This table contains calculated values of the transverse speed of sound and Poisson's ratio for 15 crystals that contain lanthanum. The calculations were made with PBEsol in Quantum ESPRESSO 7.5. The mean atomic mass column follows directly from the formula, not from the calculations.

```
crystal             transverse speed of sound (km/s)  Poisson's ratio  mean atomic mass (u)
CaLa3 (Cu3Au type)                              1.67             0.26                   114
LaSnPb2 (P4/mmm)                                1.63             0.30                   168
La4AsP3 (Pm-3m)                                 2.86             0.25                    90
La2PS (P4/mmm)                                  2.94             0.26                    85
LaAlGe (I4_1md)                                 3.02             0.23                    80
La3TlC (Pm-3m)                                  2.19             0.25                   127
La2PSe (P4/mmm)                                 2.73             0.27                    97
La2PTe (P4/mmm)                                 2.50             0.27                   109
LiLa (P4/mmm)                                   1.65             0.29                    73
LaCo2Si2 (I4/mmm)                               3.52             0.24                    63
NaLi2LaSb2 (P-3m1)                              2.61             0.18                    70
LiLaCdSb2 (Pmmm)                                2.01             0.28                   100
LaScAs2 (P4/mmm)                                2.84             0.25                    83
LaPd3 (Cu3Au type)                              2.25             0.32                   115
LaAl3C3 (P6_3/mmc)                              5.10             0.18                    37
```

A tendency is seen for the Poisson's ratio to be lower in crystals whose transverse speed of sound is higher. La2PS does not follow this tendency. Compared with NaLi2LaSb2, it has the higher transverse speed of sound (2.94 km/s against 2.61 km/s), but the higher Poisson's ratio (0.26 against 0.18). A transverse speed of sound of 5.10 km/s is calculated for LaAl3C3, the highest value in the table. The lowest, 1.63 km/s, belongs to LaSnPb2.